For 20 films that contain titanium, the mean nearest-neighbour distance and surface energy were computed with PET-OMat-S using UPET, and the results are given in the table.

```
crystal          crystal structure    film  mean nearest-neighbour distance (Å)  surface energy (J/m²)
TiCrO4(010)                   Cmmm   6.5 Å                                 1.87                    0.4
HfTiO4(100)                   P2_1  14.6 Å                                 1.96                    1.2
ZrTiN2(100)                   Pmmn   6.2 Å                                 2.04                    2.0
Ti2CN(11-20)                  R-3m   9.1 Å                                 2.06                    3.1
HfTiN(100)                  Pmn2_1   9.4 Å                                 2.07                    2.3
HfTi2CN2(110)               I4/mmm   6.6 Å                                 2.11                    1.1
TiNiSi(100)                   Pnma   6.1 Å                                 2.35                    2.5
TiSi2(100)                    Fddd   7.2 Å                                 2.47                    2.0
TiPtSi(001)                   Pnma   7.4 Å                                 2.49                    2.1
TiMoSi4(001)                  P2/c   8.9 Å                                 2.49                    1.9
HfTiSi2(010)                P2_1/m   5.5 Å                                 2.50                    1.8
HfTiSi2Ge2(110)               F222   8.6 Å                                 2.59                    1.7
TiMo(100)                     Cmmm   9.5 Å                                 2.60                    2.3
TiNbSiGe(010)                   Cm   7.2 Å                                 2.60                    1.6
TiSi(010)                     Cmmm  12.5 Å                                 2.64                    1.0
TiCuSn(10-10)               P6_3mc  11.5 Å                                 2.65                    1.4
TiTaRu2(110)                P4/mmm   6.5 Å                                 2.66                    2.3
TiMo2(010)                    Fmmm   6.9 Å                                 2.69                    2.4
TiTa(010)                     Cmmm   6.9 Å                                 2.76                    1.8
TiAg(100)                   P4/nmm  10.1 Å                                 2.79                    1.5
```

Of the crystals listed, Ti2CN(11-20) has the highest surface energy, at 3.1 J/m², and TiCrO4(010) has the lowest, at 0.4 J/m². Knowing the mean nearest-neighbour distance of a crystal in this table gives little indication of its surface energy. In terms of mean nearest-neighbour distance, ZrTiN2(100) (2.04 Å) and Ti2CN(11-20) (2.06 Å) are almost indistinguishable. Their surface energy, however, is 2.0 J/m² and 3.1 J/m² respectively.